Using SIESTA 5.4.2 with LDA, the density of states near the Fermi level, mean nearest-neighbour distance and density were calculated for 9 crystals of three elements, and the results are collected in the table below. The mean atomic mass is included for comparison. It is found from the formula rather than from the calculations.

```
crystal,mean atomic mass (u),DOS within 0.2 eV of the Fermi level (states/eV per atom),mean nearest-neighbour distance (Å),density (g/cm³)
ZrSnSe4 (Cmmm),87.64,0.2,2.64,5.57
MoAsI (R3m),99.26,0.3,2.61,7.78
Nb3CN2 (Amm2),53.12,0.3,2.08,7.75
TiBrO (Pmmn),47.92,0.5,2.17,4.76
TiNbN2 (R3m),42.20,0.5,1.97,5.72
BaSn2Sb2 (P-3m1),123.65,0.6,3.05,6.14
VPtTe4 (P2/m),126.07,0.7,2.69,8.43
RuBiO3 (cubic perovskite),71.61,0.8,2.12,9.91
Sc3AgN (Pm-3m),51.35,1.4,2.35,5.22
```

The largest mean nearest-neighbour distance is found for BaSn2Sb2 and the smallest for TiNbN2, with values of 3.05 Å and 1.97 Å. As a rough trend, the mean nearest-neighbour distance is larger for crystals whose mean atomic mass is higher. Nb3CN2 and TiBrO go against this tendency. Nb3CN2 has the higher mean atomic mass of the two (53.12 u against 47.92 u), but its mean nearest-neighbour distance (2.08 Å) is smaller than that of TiBrO (2.17 Å).